Below are the distance to the site's neighbours, substitution energy and change in volume per atom of 17 point defects in crystals that contain aluminium. All values were calculated with PET-OMat-S+D3(BJ) using UPET.

| crystal | crystal structure | defect | mean distance to neighbours (Å) | substitution energy (eV) | change in volume (%) |
|---|---|---|---|---|---|
| AlIn5As6 | Cm | Pb-doped, cell of 48 atoms | 2.722 | 1.0 | 0.66 |
| AlGaIn2Sb4 | Pmm2 | Ge-doped, cell of 32 atoms | 2.714 | 0.8 | 0.56 |
| ScAlSe3 | P3m1 | Sn-doped, cell of 35 atoms | 2.703 | 1.7 | 1.92 |
| Al2Ga4Sb5As | P3m1 | Bi-doped, cell of 48 atoms | 2.699 | 0.5 | 0.44 |
| Mn4Al11 | P-1 | Zn-doped, cell of 30 atoms | 2.693 | 0.5 | 0.17 |
| Al2AsP | R3m | Pb-doped, +0.5% biaxial strain in the (0001) plane, cell of 28 atoms | 2.670 | 1.9 | 1.24 |
| AlGaIn2P4 | P3m1 | Hg-doped, cell of 32 atoms | 2.533 | 1.9 | 1.35 |
| AlGa5As6 | P3m1 | Zn-doped, cell of 36 atoms | 2.439 | 0.5 | -0.18 |
| Al8BiAs7 | Pmm2 | Si-doped, cell of 32 atoms | 2.437 | 1.5 | -0.29 |
| Al3Sb2As | P3m1 | Ge-doped, cell of 36 atoms | 2.436 | 0.5 | -1.14 |
| Al3As2P | I-4m2 | Ge-doped, cell of 30 atoms | 2.419 | 1.3 | -0.03 |
| AlGa2P3 | P6_3mc | Si-doped, cell of 36 atoms | 2.384 | 2.2 | 0.87 |
| AlGa4As5 | I-4 | Be-doped, cell of 40 atoms | 2.261 | 0.6 | -1.64 |
| InAlN2 | Pmc2_1 | Cd-doped, +0.8% biaxial strain in the (001) plane, cell of 32 atoms | 2.259 | 1.7 | 0.24 |
| Al2GaN3 | Cm | Hg-doped, cell of 36 atoms | 2.222 | 6.7 | 3.16 |
| LiAlO2 | R-3m | Pb-doped, −0.75% biaxial strain in the (0001) plane, cell of 28 atoms | 2.197 | 10.2 | 2.98 |
| AlN | wurtzite | Li-doped, cell of 72 atoms | 2.014 | 5.0 | 0.55 |

The change in volume per atom is largest for Hg-doped Al2GaN3 and smallest for Be-doped AlGa4As5, with values of 3.16 % and -1.64 %. As a rough rule here, the higher the substitution energy, the larger the change in volume per atom. Compare Si-doped Al8BiAs7 with Bi-doped Al2Ga4Sb5As. The substitution energy is higher for Si-doped Al8BiAs7 (1.5 eV against 0.5 eV), but the change in volume per atom of Si-doped Al8BiAs7 is smaller (-0.29 % against 0.44 %). A further exception is Li-doped AlN compared with Sn-doped ScAlSe3. Although the substitution energy of Li-doped AlN is higher (5.0 eV versus 1.7 eV), its change in volume per atom is smaller (0.55 % versus 1.92 %). If we take only the 8 crystals that contain arsenic, their mean change in volume per atom is -0.12 %, while the rest of the table averages 1.31 %.